Calculated minimum direct gaps for crystals of four elements

We use CP2K to calculate, with PBE, the minimum direct gaps of 16 crystals of four elements. The table collects the results. PBEsol supplies the relaxed structures on which these calculations rest. Unlike the other columns, the mean atomic mass is not a calculated result but follows from the formula.

```
crystal     structure  mean atomic mass (u)  minimum direct gap (eV)
InCo3PbS2        R-3m                    80                     0.30
Ga3InB2P6       P-4m2                    44                     0.42
YScAl2N4         P2/m                    30                     0.66
AlGaAsP            Pm                    51                     1.45
SrAlInO4          R3m                    42                     2.21
Ca2TiSnO6      P4/mmm                    34                     2.49
Hf2TlSbO6        Amm2                    78                     2.65
LaYGa2O6        Fm-3m                    46                     2.95
Zr2HfTiO8          P2                    45                     2.95
Mg6WSO12          R-3                    28                     3.09
Al2InB5N8       I-4m2                    21                     3.13
SrHf2PbO6      P4/mmm                    75                     3.31
SrZrAl2O6        Imm2                    33                     3.55
BaSr2Zr3O9     P4/mmm                    49                     3.58
Zr2HfSnO8         I-4                    51                     3.96
La2YScO6       P2_1/c                    51                     4.55
```

- In this table, the mean atomic mass and the minimum direct gap show no clear relation.
- The minimum direct gap ranges from 0.30 eV for InCo3PbS2 to 4.55 eV for La2YScO6.
- If we take the 11 crystals that contain oxygen, their minimum direct gap averages 3.21 eV. The rest average 1.19 eV.

Keep in mind that calculations like these do not reveal whether the crystals can all be made. Some of them exist only on paper.